The table lists the effective electron mass, volume per atom and density of 10 crystals of space group Amm2, calculated with LDA in VASP 6.6.1. Mean atomic masses are given by the formula of each crystal and are not calculated results.

| crystal | mean atomic mass (u) | electron mass (mₑ) | volume per atom (Å³) | density (g/cm³) |
|---|---|---|---|---|
| Li8SiGeO8 | 15.79 | 0.7 | 9.0 | 2.92 |
| CsNa5S6 | 36.69 | 0.3 | 23.6 | 2.58 |
| BaSrZr2O6 | 50.34 | 0.5 | 14.1 | 5.92 |
| KHf2AlO6 | 51.91 | 0.6 | 17.0 | 5.06 |
| Sr2ZrHfO6 | 54.09 | 0.7 | 13.7 | 6.58 |
| ScVPb2O6 | 60.63 | 1.4 | 12.9 | 7.79 |
| CaHf2SnO6 | 61.18 | 0.9 | 13.5 | 7.54 |
| BaCaHf2O6 | 63.04 | 0.6 | 13.6 | 7.70 |
| BaSrHf2O6 | 67.79 | 0.4 | 13.7 | 8.23 |
| Hf2SnPbO6 | 77.89 | 0.3 | 13.7 | 9.44 |

As a tendency, the effective electron mass is smaller in those crystals whose volume per atom is larger. Compare KHf2AlO6 and Hf2SnPbO6: the first has the larger volume per atom, 17.0 Å³ against 13.7 Å³, but its effective electron mass is larger, 0.6 mₑ against 0.3 mₑ. A nearly equal volume per atom, 13.5 Å³ for CaHf2SnO6 and 13.7 Å³ for Hf2SnPbO6, does not mean a similar effective electron mass. The values are 0.9 mₑ and 0.3 mₑ.